### Computed layer spacing, ionisation energy, mean nearest-neighbour distance and band gap for a set of sheets that contain silicon

The entries of the following table give the layer spacing, ionisation energy, mean nearest-neighbour distance and band gap of 8 sheets that contain silicon, as computed with r2SCAN+D3(BJ) in the unnamed plane-wave code.

```
crystal,form,layer spacing (Å),ionisation energy (eV),mean nearest-neighbour distance (Å),band gap (eV)
Al2Si4O11,2 layers,9.252,7.27,1.63,5.051
SiS,2 layers,6.807,5.06,2.15,0.353
SiS2,"turned 180°, S over S",6.411,6.73,2.30,1.699
ScSiSe3,2 layers,6.662,6.44,2.37,1.562
SiTe2,2 layers,6.843,5.30,2.52,1.409
SiSbTe3,2 layers,7.239,4.92,2.59,1.057
YSiTe3,3 layers,7.302,5.91,2.59,1.189
SiBiTe3,2 layers,7.299,5.26,2.61,1.407
```

In these crystals, a larger band gap generally goes along with a higher ionisation energy. The trend does not hold for every pair. For SiTe2 the band gap is 1.409 eV, larger than the 1.189 eV of YSiTe3, but the ionisation energy of SiTe2 is 5.30 eV, which is lower than the 5.91 eV found for YSiTe3. The 4 crystals that contain tellurium have a mean ionisation energy of 5.35 eV, while the mean for the remaining crystals is 6.38 eV.